# Comparison of crystals of three elements by density and volume per atom

We calculated the density and volume per atom for 7 crystals of three elements using PBEsol in GPAW, and the results are gathered in the table. The mean atomic mass is not a calculated result. It follows directly from the chemical formula.

| crystal | density (g/cm³) | mean atomic mass (u) | volume per atom (Å³) |
|---|---|---|---|
| BaZrPb6 (P4/mmm) | 10.64 | 184.0 | 28.7 |
| Co2RhW (P4/mmm) | 13.75 | 101.2 | 12.2 |
| Cs2GeSe3 (C2/m) | 4.29 | 95.9 | 37.1 |
| GeSn3Se4 (R3m) | 6.01 | 93.1 | 25.7 |
| Ta2Nb3P5 (P-6m2) | 8.48 | 79.5 | 15.6 |
| WMo3N4 (C2/m) | 11.17 | 66.0 | 9.8 |
| Si3GeO8 (Immm) | 4.73 | 23.7 | 8.3 |

Crystals with a larger volume per atom tend to have a higher mean atomic mass as well, though the trend has exceptions. The trend does not hold for GeSn3Se4 compared with Co2RhW. Although GeSn3Se4 has the larger volume per atom, 25.7 Å³ against 12.2 Å³, its mean atomic mass of 93.1 u is lower than the 101.2 u of Co2RhW. The volume per atom spans a range from 8.3 Å³ for Si3GeO8 up to 37.1 Å³ for Cs2GeSe3, which mark the smallest and largest values in the set.